# Calculated density of states near the Fermi level, change in volume per atom and distance to the site's neighbours of point defects in crystals that contain selenium

The following table collects density of states near the Fermi level, change in volume per atom and distance to the site's neighbours for 12 point defects in crystals that contain selenium. These are calculated values, obtained with r2SCAN using the unnamed plane-wave code.

```
crystal     crystal structure                      defect  DOS within 0.4 eV of the Fermi level (states/eV per atom)  change in volume (%)  mean distance to neighbours (Å)
In2Ni3Se2                R-3m   N-doped, cell of 28 atoms                                                      0.448                  -2.7                            1.847
Cu3SbSe4               Pmn2_1   P-doped, cell of 32 atoms                                                      0.339                  -1.2                            2.287
PdSe2                    Pa-3  As-doped, cell of 24 atoms                                                      0.527                  -0.6                            2.512
Ag4TeSe5                 I4/m   S-doped, cell of 30 atoms                                                      0.459                  -0.5                            2.751
Cu2GeSe3                 Imm2  Al-doped, cell of 30 atoms                                                      0.244                  -0.5                            2.417
ScGa2InSe6              P-3m1  Cl-doped, cell of 30 atoms                                                      0.337                   0.2                            2.520
TiSe                NiAs type  Zr-doped, cell of 36 atoms                                                      0.665                   1.1                            2.671
Rh3Se8                    R-3  Ga-doped, cell of 33 atoms                                                      0.350                   1.2                            2.609
GaCuSe2                  P3m1  Sn-doped, cell of 36 atoms                                                      0.143                   1.4                            2.916
Cu3AsSe4                I-42m   I-doped, cell of 32 atoms                                                      0.411                   2.2                            2.745
KNi2Se2                I4/mmm  Mn-doped, cell of 25 atoms                                                      0.656                   3.2                            2.489
PtTeSe                   P3m1  Sb-doped, cell of 27 atoms                                                      0.268                   4.5                            2.851
```

No clear connection between the distance to the site's neighbours and the density of states near the Fermi level can be seen among the crystals listed. The density of states near the Fermi level of Zr-doped TiSe, 0.665 states/eV per atom, is the highest in the table, while that of Sn-doped GaCuSe2, 0.143 states/eV per atom, is the lowest. A similar distance to the site's neighbours does not mean a similar density of states near the Fermi level. Cl-doped ScGa2InSe6 (2.520 Å) and Mn-doped KNi2Se2 (2.489 Å) show this, with densities of states near the Fermi level of 0.337 states/eV per atom and 0.656 states/eV per atom.